# Crystals of space group P3m1 that contain arsenic: basal-plane lattice thermal conductivity at 300 K and Young's modulus

Here we look at 7 crystals of space group P3m1 that contain arsenic. For each one, the table gives the basal-plane lattice thermal conductivity at 300 K and Young's modulus, calculated with PET-OMAD-S using UPET 0.3.1. A word of caution: whether all of these crystals can be made is not something these calculations can show. Some of them are only on paper.

| crystal | basal-plane lattice thermal conductivity at 300 K (W/(m K)) | Young's modulus (GPa) |
|---|---|---|
| AlIn3As4 | 14.09 | 67.8 |
| Al2GaAs3 | 36.45 | 92.5 |
| Al6SbAs4P | 28.28 | 84.0 |
| Ga6Sb2AsP3 | 16.17 | 88.2 |
| Ga2In4As3P3 | 14.34 | 76.4 |
| GaAlAs2 | 32.45 | 90.9 |
| AlIn2As3 | 15.42 | 70.6 |

The Young's modulus runs from 67.8 GPa for AlIn3As4 up to 92.5 GPa for Al2GaAs3. Crystals with a higher Young's modulus mostly have a higher basal-plane lattice thermal conductivity at 300 K as well. The trend is not followed by Ga6Sb2AsP3 and Al6SbAs4P. The Young's modulus of Ga6Sb2AsP3 is higher (88.2 GPa, against 84.0 GPa for Al6SbAs4P), while the basal-plane lattice thermal conductivity at 300 K of Ga6Sb2AsP3, at 16.17 W/(m K), is lower than the 28.28 W/(m K) of Al6SbAs4P. If you take only the 3 crystals that contain indium, their Young's modulus averages 71.6 GPa, compared with 88.9 GPa for the rest.